**Distance to the site's neighbours, substitution energy and change in volume per atom of carbon-doped crystals**

This data set holds 6 carbon-doped crystals with their distance to the site's neighbours, substitution energy and change in volume per atom, all calculated with LDA using VASP 6.6.1.

```
crystal   crystal structure                     defect  mean distance to neighbours (Å)  substitution energy (eV)  change in volume (%)
ScAlInN3               P3m1  C-doped, cell of 24 atoms                           2.1706                     4.444                   1.1
YSc2AlN4               Pmmm  C-doped, cell of 32 atoms                           2.1994                     4.602                   0.7
InN                wurtzite  C-doped, cell of 36 atoms                           2.1452                     3.649                   0.4
WMo3N4                P-6m2  C-doped, cell of 32 atoms                           2.1408                     0.966                   0.2
Nb3B2                P4/mbm  C-doped, cell of 30 atoms                           1.7657                     0.888                  -0.7
InPt5Si              P4/mmm  C-doped, cell of 28 atoms                           2.4117                     5.011                  -1.0
```

C-doped ScAlInN3 came out with the largest change in volume per atom (1.1 %), while C-doped InPt5Si had the smallest (-1.0 %). No clear connection between the change in volume per atom and the distance to the site's neighbours appeared in these data. Each defect was neutral, and its energy was referenced to the pure elements with which atoms were exchanged.